Crystals that contain phosphorus and their calculated volume per atom and formation energy

All values of volume per atom and formation energy in the table refer to 15 crystals that contain phosphorus and were computed with VASP 6.6.1 at the PBEsol level.

\begin{tabular}{lrrr}
\hline
crystal & structure & volume per atom (Å³) & formation energy (eV/atom) \\
\hline
GaB6P7 & R3m & 12.5 & -0.311 \\
Ga3Bi2P & I-4m2 & 27.4 & -0.005 \\
Al5AsP4 & R3m & 20.9 & -0.541 \\
Ga4InSb4P & R3m & 28.0 & -0.089 \\
GaIn2Sb2P & P3m1 & 29.4 & -0.093 \\
LuSbP & C2 & 21.9 & -0.767 \\
In2AsP & Cm & 26.8 & -0.195 \\
Ga4SbAs2P & Pc & 23.3 & -0.265 \\
AlGa5P6 & R3 & 20.2 & -0.425 \\
Cu6AsP & P4/mmm & 12.1 & -0.011 \\
Au2P & cubic Laves & 18.3 & 0.609 \\
CeRuPO & P4/nmm & 15.5 & -2.087 \\
Ta2W3MoB2P2 & Pm & 13.1 & -0.406 \\
Ca4AsPO & P4/mmm & 21.7 & -1.744 \\
Al3In5P8 & C2/m & 19.1 & -0.074 \\
\hline
\end{tabular}

The data do not reveal a clear dependence of the volume per atom on the formation energy. For the 4 crystals that contain indium, the mean volume per atom amounts to 25.8 Å³, whereas the other crystals have a mean of 18.8 Å³. The largest volume per atom in the table is found for GaIn2Sb2P, at 29.4 Å³, and the smallest for Cu6AsP, at 12.1 Å³.